### Results for crystals that contain silicon: density of states near the Fermi level and bulk modulus

For this sheet I ran LDA calculations in CP2K 2026.2 on 9 crystals that contain silicon. The table gives the resulting density of states near the Fermi level and bulk modulus.

\begin{tabular}{lrr}
\hline
crystal & DOS within 0.2 eV of the Fermi level (states/eV per atom) & bulk modulus (GPa) \\
\hline
NiSi (CsCl type) & 0.27 & 209.9 \\
CdSiSe2 (P-6m2) & 0.28 & 55.3 \\
NiSi2 (fluorite) & 0.29 & 169.2 \\
SiGe (rock salt) & 0.42 & 93.8 \\
Si2Ge2SnC (Imm2) & 0.20 & 99.6 \\
Si5C (P3m1) & 0.11 & 108.7 \\
Si4GeSn3 (Cm) & 0.11 & 65.9 \\
SiSnC (C2/m) & 0.08 & 115.0 \\
MoSiGe (I4mm) & 0.12 & 203.8 \\
\hline
\end{tabular}

- In this table I find no clear relation between the bulk modulus and the density of states near the Fermi level.
- Split into two groups, the table gives a mean density of states near the Fermi level of 0.13 states/eV per atom for the 3 crystals that contain carbon and 0.25 states/eV per atom for all others.
- Among these crystals, the density of states near the Fermi level of SiGe is highest, at 0.42 states/eV per atom, while that of SiSnC is lowest, at 0.08 states/eV per atom.